## Minimum direct gaps for a set of crystals of space group P-4m2

This file holds minimum direct gaps for 6 crystals of space group P-4m2. The values come from PBE0 calculations run in PySCF. Structure relaxation was done with r2SCAN prior to the calculations listed here. Unlike the other values, the mean atomic mass does not come from the calculations. It is fixed by the formula.

```
crystal     minimum direct gap (eV)  mean atomic mass (u)
HfSiO4                         4.95                 45.10
HfGeO4                         3.32                 52.52
Ga2SbAs                        1.12                 84.03
AlGaIn2Sb4                     1.35                101.67
HfTiO4                         4.70                 48.39
HfSnO4                         4.25                 60.20
```

HfSiO4 has the largest minimum direct gap in the table, 4.95 eV. Ga2SbAs has the smallest minimum direct gap, 1.12 eV. In most cases, the minimum direct gap is smaller where the mean atomic mass is higher. This is a tendency, not a rule. The trend does not hold for AlGaIn2Sb4 and Ga2SbAs. Mean atomic mass: 101.67 u for AlGaIn2Sb4, 84.03 u for Ga2SbAs. Minimum direct gap: 1.35 eV for AlGaIn2Sb4, 1.12 eV for Ga2SbAs. So AlGaIn2Sb4 has the higher mean atomic mass, but its minimum direct gap is larger. Going down the group for one element, the minimum direct gap changes direction along the way: HfSiO4 4.95 eV, HfGeO4 3.32 eV, HfSnO4 4.25 eV.